Selected crystals that contain iron: calculated mean nearest-neighbour distance, maximum atomic spin moment, degree of spin polarisation near the Fermi level and Fermi velocity

The table lists the mean nearest-neighbour distance, maximum atomic spin moment, degree of spin polarisation near the Fermi level and Fermi velocity of 8 crystals that contain iron, calculated with PBEsol in VASP.

| crystal | structure | mean nearest-neighbour distance (Å) | max. spin moment of an atom (μB) | degree of spin polarisation (%) | mean Fermi velocity (×10⁵ m/s) |
|---|---|---|---|---|---|
| FeCuBC | Amm2 | 1.836 | 1.00 | 18.89 | 2.523 |
| MgFeCo2 | P4/mmm | 2.449 | 2.50 | 19.68 | 2.307 |
| Fe3Ni | I4/mmm | 2.433 | 1.79 | 28.69 | 2.615 |
| Nb2FeRu | P4/mmm | 2.656 | 1.54 | 34.64 | 3.326 |
| FePt | WC type | 2.655 | 2.81 | 48.44 | 4.075 |
| GaFe2Au | Heusler | 2.589 | 2.28 | 56.46 | 3.124 |
| TiGaFe2 | Heusler | 2.490 | 0.56 | 78.33 | 1.973 |
| FeO | zinc blende | 1.966 | 3.58 | 91.80 | 1.642 |

The table shows a broad positive relation between Fermi velocity and mean nearest-neighbour distance: a higher Fermi velocity usually accompanies a larger mean nearest-neighbour distance. An exception is FeCuBC: its Fermi velocity is higher than that of TiGaFe2 (2.523 ×10⁵ m/s against 1.973 ×10⁵ m/s), yet its mean nearest-neighbour distance is smaller (1.836 Å against 2.490 Å). The mean nearest-neighbour distance ranges from 1.836 Å for FeCuBC to 2.656 Å for Nb2FeRu.